## Calculated volume per atom and density of states near the Fermi level for crystals that contain nitrogen

The table below lists the volume per atom and density of states near the Fermi level of 10 crystals that contain nitrogen, all calculated with r2SCAN in GPAW.

| crystal | volume per atom (Å³) | DOS within 0.2 eV of the Fermi level (states/eV per atom) |
|---|---|---|
| Ru2N (R-3m) | 11.04 | 1.04 |
| WN (wurtzite) | 11.67 | 0.66 |
| NbWCN (P3m1) | 10.77 | 0.43 |
| HfRuN2 (P-3m1) | 11.10 | 0.42 |
| TiWN (Cm) | 12.05 | 0.34 |
| ZrHf2CN2 (P-3m1) | 12.07 | 0.26 |
| NbMo3C2N2 (Pm) | 10.43 | 0.25 |
| Au4NCl (I-4m2) | 18.83 | 0.19 |
| Ba2VAsN4 (P4mm) | 16.01 | 0.18 |
| ZrHfAlN3 (P3m1) | 10.80 | 0.16 |

Of the crystals in the table, Ru2N has the highest density of states near the Fermi level (1.04 states/eV per atom) and ZrHfAlN3 the lowest density of states near the Fermi level (0.16 states/eV per atom). There is no clear pattern linking the density of states near the Fermi level to the volume per atom in these data.